Using PBEsol as implemented in GPAW 26.7.0, the maximum shift of a host atom and defect formation energy were computed for 8 boron interstitials. The table summarizes these values.

```
crystal	crystal structure	defect	max. shift of a host atom (Å)	defect formation energy (eV)
HfTiMo2N2	Pm	B interstitial, cell of 25 atoms	0.1	0.58
Al6Fe	Cmcm	B interstitial, cell of 29 atoms	0.3	1.52
HfGe2	Cmcm	B interstitial, cell of 31 atoms	0.3	2.44
Cr2S3	R-3	B interstitial, cell of 31 atoms	0.5	2.14
NbP2	C2/m	B interstitial, cell of 37 atoms	0.3	1.61
BiAs	R3m	B interstitial, cell of 33 atoms	1.0	2.68
NbC	I4/mmm	B interstitial, +1.6% biaxial strain in the (001) plane, cell of 33 atoms	0.3	2.43
RuSi	CsCl type	B interstitial, cell of 33 atoms	0.4	3.06
```

As a rule, though not without exceptions, the crystals whose maximum shift of a host atom is larger are also those whose defect formation energy is higher. A case that does not fit is that of the B interstitial in Cr2S3 and the B interstitial in HfGe2. The maximum shift of a host atom is 0.5 Å for the B interstitial in Cr2S3 and 0.3 Å for the B interstitial in HfGe2, and the defect formation energy is 2.14 eV and 2.44 eV, so the crystal with the larger maximum shift of a host atom here has the lower defect formation energy. The values of maximum shift of a host atom span the interval between the B interstitial in HfTiMo2N2, at 0.1 Å, and the B interstitial in BiAs, at 1.0 Å. The defect energies are for neutral defects, with atoms exchanged with the pure elements.